The table below gives the lattice parameter c and volume per atom for 14 crystals of the WC type. All values were obtained from MACE-MPA-0 calculations carried out in MACE.

| crystal | c (Å) | volume per atom (Å³) |
|---|---|---|
| InSb | 5.60 | 27.6 |
| LuY | 5.59 | 30.6 |
| CoAg | 4.60 | 14.7 |
| NbRu | 4.38 | 16.0 |
| CuAu | 4.37 | 15.4 |
| HfCu | 4.33 | 17.9 |
| NiCu | 4.16 | 11.4 |
| MnFe | 4.00 | 10.4 |
| InNi | 3.88 | 16.7 |
| TiTe | 3.70 | 21.1 |
| CrP | 2.89 | 12.1 |
| HfN | 2.87 | 11.9 |
| MoN | 2.86 | 9.9 |
| TiC | 2.73 | 10.7 |

With a volume per atom of 30.6 Å³, LuY stands at the upper end of the range, while MoN, at 9.9 Å³, marks the lower end. In general, the volume per atom increases with the lattice parameter c, so that a larger lattice parameter c mostly goes along with a larger volume per atom. Comparing CoAg and TiTe shows a deviation from this behaviour, since CoAg combines a larger lattice parameter c (4.60 Å against 3.70 Å) with a volume per atom that is smaller (14.7 Å³ against 21.1 Å³). Another deviation is found when MnFe is compared with CrP. The larger lattice parameter c belongs to MnFe (4.00 Å, compared with 2.89 Å for CrP), but the volume per atom of MnFe, 10.4 Å³, is smaller than that of CrP, 12.1 Å³.